Maximum zone-centre phonon frequency without LO shift and lattice parameter a of crystals with the rutile structure from calculation

For 15 crystals with the rutile structure, the maximum zone-centre phonon frequency without LO shift and lattice parameter a given in the table were obtained from LDA calculations performed with SIESTA 5.4.2. The column of mean atomic masses is derived from the formulas and is not a result of the calculations.

```
crystal  max. phonon at Γ, no LO shift (cm⁻¹)  mean atomic mass (u)   a (Å)
SiO2                                    952.7                  20.0  4.1490
GeO2                                    837.0                  34.9  4.4019
OsO2                                    771.5                  74.1  4.4232
RhO2                                    780.7                  45.0  4.4293
RuO2                                    751.3                  44.4  4.4355
NiF2                                    515.0                  32.2  4.5476
MgF2                                    522.2                  20.8  4.5594
CoF2                                    482.6                  32.3  4.5894
ZnF2                                    545.7                  34.5  4.6177
PdF2                                    433.6                  48.1  4.7009
SnO2                                    742.5                  50.2  4.7498
WO2                                     775.9                  71.9  4.9243
PbO2                                    619.8                  79.7  4.9750
Na2O                                    371.6                  20.7  5.1365
VSe2                                    320.9                  69.6  5.9705
```

The lattice parameter a ranges from 4.1490 Å for SiO2 to 5.9705 Å for VSe2. The lattice parameter a tends to decrease as the maximum zone-centre phonon frequency without LO shift increases, so that crystals whose maximum zone-centre phonon frequency without LO shift is higher mostly show a smaller lattice parameter a. Not all pairs follow the trend. For WO2, the maximum zone-centre phonon frequency without LO shift is higher than for NiF2 (775.9 cm⁻¹ against 515.0 cm⁻¹), while the lattice parameter a of WO2 (4.9243 Å) is larger than that of NiF2 (4.5476 Å). A further exception concerns PbO2 and CoF2: although PbO2 has the higher maximum zone-centre phonon frequency without LO shift (619.8 cm⁻¹ against 482.6 cm⁻¹), its lattice parameter a of 4.9750 Å is larger than the 4.5894 Å found for CoF2. In the series SiO2 4.1490 Å, GeO2 4.4019 Å, SnO2 4.7498 Å, PbO2 4.9750 Å, in which a single element is replaced by the next one down its group, the lattice parameter a increases at each step.